## Calculated shear modulus and longitudinal speed of sound of crystals that contain chlorine

I calculated the shear modulus and longitudinal speed of sound of 13 crystals that contain chlorine with PBE, using GPAW, and collected the results in the table below.

```
crystal             structure  shear modulus (GPa)  longitudinal speed of sound (km/s)
Cs2WCl6                 Fm-3m                  4.4                                 2.0
Tl3Br2Cl                P-6m2                  5.5                                 2.0
Cs2ReCl6                Fm-3m                  4.9                                 2.1
Cs3Br2Cl                P-6m2                  4.9                                 2.2
Ag2BrCl                P4/mmm                  8.1                                 3.0
CuAgCl2                P4/mmm                  6.0                                 3.3
CsCdCl3      cubic perovskite                 14.2                                 3.6
Na3BrCl2                P-6m2                  8.7                                 3.7
Na2BrCl                P4/mmm                 12.5                                 3.8
BaSrCl4                  Pmmn                 12.1                                 3.8
Na2Li4CdCl8            I4/mmm                 12.2                                 4.1
SrCl2                fluorite                 13.2                                 4.1
Mg4PCl5                 P-62m                 12.2                                 5.0
```

Crystals with a higher longitudinal speed of sound mostly have a higher shear modulus as well. This does not hold for Na2Li4CdCl8 and CsCdCl3: Na2Li4CdCl8 has the higher longitudinal speed of sound of the two, 4.1 km/s against 3.6 km/s, and still the lower shear modulus, 12.2 GPa against 14.2 GPa. Of all the crystals here, CsCdCl3 has the highest shear modulus (14.2 GPa) and Cs2WCl6 the lowest shear modulus (4.4 GPa).